Lattice parameter a, Debye temperature and Young's modulus for a set of crystals of space group P2/m that contain cobalt

This table holds the lattice parameter a, Debye temperature and Young's modulus of 7 crystals of space group P2/m that contain cobalt. All values were computed in SevenNet at the SevenNet-0 level.

```
crystal      a (Å)  elastic Debye temperature (K)  Young's modulus (GPa)
FeCo3        4.165                         444.64                 190.47
FeCo3Ni4     4.328                         385.94                 156.83
Co3Ni4Cu     4.352                         402.65                 172.89
CoNi2Pt      4.418                         339.36                 187.29
MnCoAs2P2    5.164                         370.60                 124.05
MnCoAs4      5.305                         302.91                 102.30
In6Co2CuAu3  5.498                         162.68                  48.10
```

No crystal here has a Young's modulus above that of FeCo3, which is 190.47 GPa, and none has one below that of In6Co2CuAu3, which is 48.10 GPa. On the whole, the Young's modulus falls as the lattice parameter a rises: where the lattice parameter a is larger, the Young's modulus tends to be lower. CoNi2Pt and FeCo3Ni4 go the other way. Although the lattice parameter a of CoNi2Pt is larger (4.418 Å versus 4.328 Å), its Young's modulus of 187.29 GPa is higher than the 156.83 GPa found for FeCo3Ni4. The 3 crystals that contain nickel have a mean Young's modulus of 172.34 GPa, the others one of 116.23 GPa.